Table of Young's modulus, formation energy and lattice parameter a for crystals of space group P-43m that contain silicon

UPET calculations at the PET-OMat-S level provide the Young's modulus, formation energy and lattice parameter a listed here for 12 crystals of space group P-43m that contain silicon.

```
crystal         Young's modulus (GPa)  formation energy (eV/atom)   a (Å)
Si3SnC4                           351                       0.083  4.5523
Ti3SiC4                           125                      -0.080  4.6589
Si5C3                             294                       0.137  4.6667
Mn4Fe7RhSi4                       302                      -0.369  5.6293
Mn4Al4Co3NiSi4                    256                      -0.448  5.6379
Mn8Co4Si3Ge                       274                      -0.353  5.6588
TiSi3Ge4                           65                       0.234  5.7003
PdPtSi                             87                      -0.685  5.7330
Si3Ge4Sn                          107                       0.067  5.7472
GaCuSi                             23                       0.102  5.7859
Si5Sn3                             94                       0.148  5.9093
Si3Bi4                             42                       0.341  6.0976
```

Of all entries, Si3SnC4 has the highest Young's modulus, at 351 GPa, and GaCuSi the lowest, at 23 GPa. Lattice parameter a and Young's modulus tend to move in opposite directions here: a higher Young's modulus mostly comes with a smaller lattice parameter a. Not every pair follows this. For Mn4Fe7RhSi4, the Young's modulus is higher than for Ti3SiC4 (302 GPa against 125 GPa), but the lattice parameter a is larger (5.6293 Å against 4.6589 Å). Averaged over the 3 crystals that contain manganese, the Young's modulus is 277 GPa. For the rest it is 132 GPa.